### Table of maximum zone-centre phonon frequency without LO shift, minimum optical phonon frequency and band gap: crystals of space group P-3m1

Below are maximum zone-centre phonon frequency without LO shift, minimum optical phonon frequency and band gap of 9 crystals of space group P-3m1, all computed with PBEsol in GPAW.

| crystal | max. phonon at Γ, no LO shift (cm⁻¹) | min. optical phonon at Γ (cm⁻¹) | band gap (eV) |
|---|---|---|---|
| RbAgI2 | 97 | 49 | 2.1 |
| SiC2 | 1128 | 192 | 0.0 |
| Mg3Sb2 | 245 | 75 | 0.2 |
| Al2Cu | 347 | 159 | 0.0 |
| HfTa2C3 | 665 | 109 | 0.0 |
| K2PtC2 | 1804 | 54 | 0.9 |
| BaCa2F6 | 394 | 82 | 6.7 |
| RbAu3Se2 | 248 | 36 | 1.1 |
| TiMoN2 | 624 | 235 | 0.0 |

As band gap rises, minimum optical phonon frequency mostly falls. Compare BaCa2F6 with K2PtC2. With 6.7 eV, BaCa2F6 has the larger band gap (against 0.9 eV), yet its minimum optical phonon frequency of 82 cm⁻¹ is higher than the 54 cm⁻¹ of K2PtC2.